### Crystals that contain fluorine: minimum direct gap, Debye temperature and Poisson's ratio

The minimum direct gap, Debye temperature and Poisson's ratio given here for 14 crystals that contain fluorine come from PBEsol calculations in VASP.

```
crystal	structure	minimum direct gap (eV)	elastic Debye temperature (K)	Poisson's ratio
Cs2SiF6	Fm-3m	7.2	167.8	0.3381
NaO3F	P2_13	2.7	298.3	0.3347
BaPbF6	R-3m	3.0	241.6	0.3301
CsNaGeF6	F-43m	5.8	230.0	0.3258
BaSnF6	R-3m	4.9	283.8	0.3196
LiZnF3	Pnma	4.0	436.1	0.3177
NaTlGeF6	F-43m	5.2	235.3	0.3160
BaSrF4	P4/nmm	6.8	318.5	0.3101
K2NaScF6	Fm-3m	6.9	396.3	0.2611
K3SF	Pm-3m	2.4	300.4	0.2534
K2NaAlF6	Fm-3m	7.0	442.4	0.2486
K3SeF	Pm-3m	2.3	267.2	0.2406
Li2ClF	P4/mmm	6.4	515.5	0.2290
Ca3AsF3	Pm-3m	2.2	405.5	0.2195
```

Cs2SiF6 has the largest minimum direct gap in the table (7.2 eV), Ca3AsF3 the smallest minimum direct gap (2.2 eV). Knowing the Poisson's ratio says little here about the minimum direct gap. With almost equal Poisson's ratio, 0.3301 for BaPbF6 and 0.3258 for CsNaGeF6, the two differ clearly in minimum direct gap: 3.0 eV against 5.8 eV.